The table lists volume per atom and formation energy for 7 crystals of space group Cmmm, all computed with MACE-MPA-0 in MACE.

| crystal | volume per atom (Å³) | formation energy (eV/atom) |
|---|---|---|
| LaNbO4 | 15.2 | −3.033 |
| HfSi3O8 | 9.1 | −2.888 |
| NbSi3O8 | 9.2 | −2.003 |
| GaAlN2 | 11.6 | −0.958 |
| TaNb2P3 | 15.9 | −0.645 |
| CaZnAl8Co2 | 17.4 | −0.336 |
| Ba3Cu | 53.4 | 0.067 |

Crystals with a larger volume per atom mostly have a higher formation energy too. Compare LaNbO4 and NbSi3O8: the volume per atom of LaNbO4 is larger (15.2 Å³ against 9.2 Å³), while its formation energy is lower (−3.033 eV/atom against −2.003 eV/atom). The formation energy averages −2.641 eV/atom over the 3 crystals that contain oxygen and −0.468 eV/atom over the rest.